**Sheets that contain nitrogen: electron affinity and band gap**

The following values are calculated, not measured: electron affinity and band gap for 7 sheets that contain nitrogen, obtained with LDA in Quantum ESPRESSO.

| crystal | form | electron affinity (eV) | band gap (eV) |
|---|---|---|---|
| ZrHfN2Cl2 | single layer | 4.7 | 2.1 |
| AlN | single layer | 2.6 | 3.0 |
| BN | turned 180°, B over N | 1.8 | 4.3 |
| B2AsN | single layer | 4.2 | 1.1 |
| AlBN2 | single layer | 2.2 | 3.3 |
| ZrHfBr2N2 | single layer | 4.6 | 1.8 |
| GaN | single layer | 3.1 | 2.5 |

At the upper end of the band gap values is BN with 4.3 eV. At the lower end is B2AsN with 1.1 eV. There is a general tendency for the electron affinity to be smaller in crystals whose band gap is larger, with some departures. An exception is ZrHfN2Cl2: its band gap (2.1 eV) is larger than that of B2AsN (1.1 eV), yet its electron affinity (4.7 eV) is larger than that of B2AsN (4.2 eV).